Let's start with the table. It has 20 crystals of space group Pmm2, and the minimum direct gap and formation energy for each come from calculations with r2SCAN in GPAW.

```
crystal       minimum direct gap (eV)  formation energy (eV/atom)
Al5GaAs6                         1.80                     -0.6039
CaZr2PbO6                        3.75                     -3.0998
AlIn5Sb2As4                      0.15                     -0.3578
ScCuSeS                          1.86                     -1.2636
BaPbPBr                          1.20                     -0.9710
Mg2Cd2Te2SeS                     1.64                     -0.9626
Ba2SrTi3O9                       2.64                     -3.3907
Al3InP3N                         1.30                     -0.6280
ScPb2BiO6                        0.28                     -1.7414
Be3HgSe2S2                       1.91                     -0.8126
AlIn7As8                         0.35                     -0.4197
BaHf2PbO6                        4.21                     -3.1881
Zn3HgSe2S2                       1.17                     -0.7425
In4As3P                          0.28                     -0.3938
YTaPb2O6                         2.91                     -2.5198
SrPbPBr                          1.38                     -0.9725
MgHgTeSe                         0.89                     -0.7350
MgCdHg2S4                        1.10                     -0.7456
CaPbPBr                          1.24                     -0.9643
ZrSnPb2O6                        3.22                     -2.1582
```

For minimum direct gap, the two ends are BaHf2PbO6 at 4.21 eV and AlIn5Sb2As4 at 0.15 eV. A crystal with a larger minimum direct gap here usually has a lower formation energy, though it isn't a strict rule. Not every crystal fits, though. Al5GaAs6 has a minimum direct gap of 1.80 eV against 0.28 eV for ScPb2BiO6, but its formation energy, at -0.6039 eV/atom, is higher than the -1.7414 eV/atom of ScPb2BiO6. Here's a series where only one element changes, moving down its group: CaPbPBr 1.24 eV, SrPbPBr 1.38 eV, BaPbPBr 1.20 eV. The minimum direct gap goes up at some steps and down at others. Averaged over the 6 crystals that contain oxygen, the minimum direct gap is 2.83 eV, while the others come to 1.16 eV.